### Results for point defects in crystals that contain oxygen: maximum gap near the Fermi level and maximum atomic spin moment

For 10 point defects in crystals that contain oxygen, the maximum gap near the Fermi level and maximum atomic spin moment were calculated with SCAN using VASP and are given below. The structures used here were obtained from an earlier relaxation with PBEsol.

| crystal | crystal structure | defect | max. gap near the Fermi level (eV) | max. spin moment of an atom (μB) |
|---|---|---|---|---|
| K3Ta2NbB2O12 | Amm2 | O vacancy (site 4 of 7), cell of 39 atoms | 2.635 | 0.552 |
| Al3GaO6 | R3 | Mo-doped, cell of 40 atoms | 2.815 | 2.542 |
| HfWO5 | Pmm2 | 5% N | 0.512 | 0.162 |
| HfO2 | P2_1/c | 12.5% N | 2.931 | 0.504 |
| CeO2 | fluorite | Ce vacancy, cell of 23 atoms | 1.583 | 0.409 |
| MgO | rock salt | Mg vacancy, cell of 31 atoms | 5.594 | 0.173 |
| KLaO2 | R-3m | La interstitial, cell of 29 atoms | 3.351 | 0.262 |
| Pb2CBr2O3 | P4/mbm | Se-doped, cell of 32 atoms | 2.286 | 0.407 |
| MgZnO2 | I-42d | Mg vacancy, +0.75% biaxial strain in the (001) plane, cell of 31 atoms | 1.740 | 0.392 |
| ZnBe3O4 | I-42m | Zn vacancy, +0.5% biaxial strain in the (001) plane, cell of 31 atoms | 3.782 | 0.426 |

The largest maximum atomic spin moment belongs to Mo-doped Al3GaO6 (2.542 μB), the smallest to HfWO5 with 5% N (0.162 μB). The maximum gap near the Fermi level varies without a discernible dependence on the maximum atomic spin moment.